Density and volume per atom of crystals that contain titanium

Calculated density and volume per atom are tabulated for 17 crystals that contain titanium. Calculations were done with PBEsol in the unnamed code. The mean atomic mass column is fixed by composition and is not a result of the calculations.

| crystal | structure | density (g/cm³) | mean atomic mass (u) | volume per atom (Å³) |
|---|---|---|---|---|
| TiB | P6_3/mmc | 3.5 | 29.3 | 14.01 |
| TiRu | CsCl type | 8.7 | 74.5 | 14.16 |
| CaTiO3 | cubic perovskite | 4.0 | 27.2 | 11.34 |
| BaTiO3 | P1 | 6.1 | 46.6 | 12.68 |
| Ti5Al11 | P4mm | 3.6 | 33.5 | 15.54 |
| BaSrTi2O6 | P4/mmm | 5.7 | 41.7 | 12.15 |
| TiW | Cmmm | 12.3 | 115.9 | 15.63 |
| TiAl | WC type | 3.8 | 37.4 | 16.23 |
| RbTi | CsCl type | 3.4 | 66.7 | 32.15 |
| TiNb | Cmmm | 6.9 | 70.4 | 16.92 |
| TiB3 | I4/mmm | 4.1 | 20.1 | 8.19 |
| TiC | rock salt | 5.0 | 29.9 | 9.89 |
| TiAl5 | P4/mmm | 3.1 | 30.5 | 16.29 |
| ZrTi7C8 | Fm-3m | 5.3 | 32.6 | 10.27 |
| TiB2 | P6/mmm | 4.6 | 23.2 | 8.37 |
| Ti7Mo | R-3m | 5.5 | 53.9 | 16.34 |
| TiPd | P4/mmm | 8.6 | 77.1 | 14.95 |

Where the mean atomic mass is higher, the volume per atom is usually larger as well. Against this trend, the volume per atom of TiRu (14.16 Å³) is smaller than that of TiAl5 (16.29 Å³), even though the mean atomic mass of TiRu (74.5 u) is higher than that of TiAl5 (30.5 u).